# Crystals of space group P4/mmm that contain fluorine compared by band gaps

For 6 crystals of space group P4/mmm that contain fluorine, we calculated the band gaps with SCAN in GPAW, and the results are listed in the table. The structures used here had already been relaxed with another method, r2SCAN. Do not confuse the mean atomic mass with the calculated values. It is taken from the formula.

```
crystal     band gap (eV)  mean atomic mass (u)
ScTlF4              4.819                 54.22
ZnCd2Br4F2          1.946                 71.98
RbFeF4              2.402                 36.22
TaO2F               1.927                 57.99
CaF2                5.769                 26.02
AlTlF4              4.619                 51.23
```

The largest band gap in the table belongs to CaF2, at 5.769 eV, and the smallest to TaO2F, at 1.927 eV. As a rule, the crystals with a larger band gap have a lower mean atomic mass, though the rule is not strict. ScTlF4 and RbFeF4 run against this: ScTlF4 has the larger band gap (4.819 eV against 2.402 eV), yet its mean atomic mass is higher (54.22 u against 36.22 u).